**Band gaps of crystals of two elements**

Listed here are 8 crystals of two elements together with their band gaps, which were obtained from r2SCAN0 calculations in VASP. Before these calculations, the structures had been relaxed with r2SCAN. No calculation is involved in the mean atomic mass, which follows from the composition given by the formula.

| crystal | structure | mean atomic mass (u) | band gap (eV) |
|---|---|---|---|
| Si5Sn3 | Pmm2 | 62.07 | 1.08 |
| SnO2 | Pccn | 50.24 | 3.28 |
| GaN | wurtzite | 41.87 | 4.15 |
| MgSe | NiAs type | 51.64 | 4.50 |
| Ta2O5 | Pbam | 63.13 | 5.57 |
| MgS | zinc blende | 28.18 | 5.60 |
| NiF2 | P4_2/mnm | 32.23 | 7.88 |
| BeO | P4_2/mnm | 12.51 | 10.41 |

There is a general tendency for the mean atomic mass to be lower where the band gap is larger. One deviation concerns Ta2O5 and SnO2, where the band gap is larger for Ta2O5 (5.57 eV, compared with 3.28 eV for SnO2) but the mean atomic mass of Ta2O5 (63.13 u) is higher than that of SnO2 (50.24 u). Across the table, the band gap ranges from 1.08 eV for Si5Sn3 to 10.41 eV for BeO. The crystals Ta2O5 and MgS have almost the same band gap, 5.57 eV and 5.60 eV, but clearly different values of mean atomic mass, 63.13 u and 28.18 u.